What follows are the calculated minimum direct gaps of 11 crystals of space group Fm-3m. The method was HSE06@PBE, and the program was GPAW 26.7.0. A separate method, r2SCAN, was used to relax the structures first. No calculation was needed for the mean atomic mass. The chemical formula fixes it.

```
crystal	minimum direct gap (eV)	mean atomic mass (u)
K2GeBr6	1.539	70.0
Cs2TeI6	2.251	128.3
KHf2BiO6	2.425	70.1
NaHf2BiO6	2.447	68.5
LiHf2BiO6	2.457	66.9
Cs2HfI6	3.307	134.0
Ca2LiReO6	3.400	36.9
K2SnCl6	3.780	45.5
Li2TaNbO6	3.829	38.4
Sr2YSbO6	5.524	48.2
CaSiF6	9.711	22.8
```

At the top of the minimum direct gap scale sits CaSiF6, with 9.711 eV. At the bottom sits K2GeBr6, with 1.539 eV. Crystals with a higher mean atomic mass tend to have a smaller minimum direct gap. The tendency does not hold for Cs2HfI6 and K2GeBr6. Of the two, Cs2HfI6 has the higher mean atomic mass, at 134.0 u compared with 70.0 u. But its minimum direct gap of 3.307 eV is larger than the 1.539 eV of K2GeBr6. A similar case involves Sr2YSbO6 and Ca2LiReO6. Here Sr2YSbO6 has the higher mean atomic mass of the two, 48.2 u compared with 36.9 u. But its minimum direct gap, 5.524 eV, is larger than the 3.400 eV found for Ca2LiReO6.